Calculated shear modulus, elastic constant C44, formation energy and elastic constant C13 for crystals of space group P-3m1

Below are shear modulus, elastic constant C44, formation energy and elastic constant C13 for 8 crystals of space group P-3m1. Every value comes from r2SCAN calculations done in the unnamed plane-wave code.

| crystal | shear modulus (GPa) | C44 (GPa) | formation energy (eV/atom) | C13 (GPa) |
|---|---|---|---|---|
| Zr2TaC2N | 189.7 | 209 | -1.3103 | 168.93 |
| Zr2HfCN2 | 172.5 | 185 | -1.6848 | 145.93 |
| Ru2W | 99.4 | 69 | 0.2083 | 160.70 |
| YIn2N3 | 96.7 | 83 | -0.6118 | 92.42 |
| Nb4Ru2CN | 81.6 | 56 | -0.5152 | 170.45 |
| Ta2NbGe3 | 74.1 | 125 | 0.0040 | 132.09 |
| AlInCu2O4 | 52.2 | 27 | -1.6991 | 109.94 |
| Sn3SeS2 | 32.0 | 48 | -0.4079 | 42.84 |

At the top of the range sits Ru2W, with a formation energy of 0.2083 eV/atom. AlInCu2O4 is at the bottom with -1.6991 eV/atom. Knowing the shear modulus of a crystal here says little about its formation energy. Mean formation energy: -1.1701 eV/atom for the 3 crystals that contain carbon, -0.5013 eV/atom for all others.